This table holds minimum direct gap, lattice parameter a and density for 11 crystals of space group P-6m2 that contain phosphorus, all calculated in Quantum ESPRESSO at the rev-vdW-DF2 level.

```
crystal,minimum direct gap (eV),a (Å),density (g/cm³)
AlBP2,1.0,3.648,1.968
Al4PN3,1.4,3.393,2.078
AlB3PN3,0.4,3.097,2.087
BP,0.8,3.212,2.157
B3PN2,0.2,2.799,2.204
B4PN3,0.2,2.731,2.245
B6PN5,0.4,2.660,2.254
AlB3P2N2,0.7,3.064,2.304
GaB5P3N3,0.6,3.036,2.695
GaB3P2N2,0.7,3.086,2.888
GaP,0.7,3.922,3.590
```

- Averaged over the 4 crystals that contain aluminium, minimum direct gap is 0.9 eV. Over the remaining crystals it is 0.5 eV.
- A larger minimum direct gap generally goes with a larger lattice parameter a, though not in every case.
- Al4PN3 and GaP go against this tendency. Al4PN3 has the larger minimum direct gap (1.4 eV against 0.7 eV), yet its lattice parameter a is smaller: 3.393 Å against 3.922 Å.
- The same break in the trend shows for B6PN5 and B3PN2. The minimum direct gap of B6PN5 is larger, 0.4 eV against 0.2 eV, while its lattice parameter a (2.660 Å) is smaller than that of B3PN2 (2.799 Å).